Listed below are the longitudinal speed of sound, shear modulus, bulk modulus and mean nearest-neighbour distance of 7 crystals of three elements, as calculated with PBE+D3(BJ) in VASP.

\begin{tabular}{lrrrrr}
\hline
crystal & structure & longitudinal speed of sound (km/s) & shear modulus (GPa) & bulk modulus (GPa) & mean nearest-neighbour distance (Å) \\
\hline
SrMg3O4 & Pm-3m & 8.0 & 90.42 & 127.65 & 2.2832 \\
SrMgO2 & P4/mmm & 7.0 & 73.61 & 109.44 & 2.3996 \\
Al3As2P & I-4m2 & 6.4 & 42.58 & 78.19 & 2.4127 \\
Sr3MgO4 & Pm-3m & 6.3 & 64.53 & 98.03 & 2.5031 \\
Al4As3P & Cm & 6.2 & 42.08 & 76.90 & 2.4086 \\
In2AsP & P-4m2 & 4.3 & 28.00 & 59.35 & 2.5840 \\
Sb4Te3Se3 & P2/m & 3.4 & 24.89 & 39.01 & 2.9004 \\
\hline
\end{tabular}

Every crystal holds the same place in the ranking by bulk modulus as in the ranking by shear modulus. Of the entries, 3 contain oxygen. Their mean bulk modulus is 111.71 GPa, while the remaining crystals average 63.36 GPa.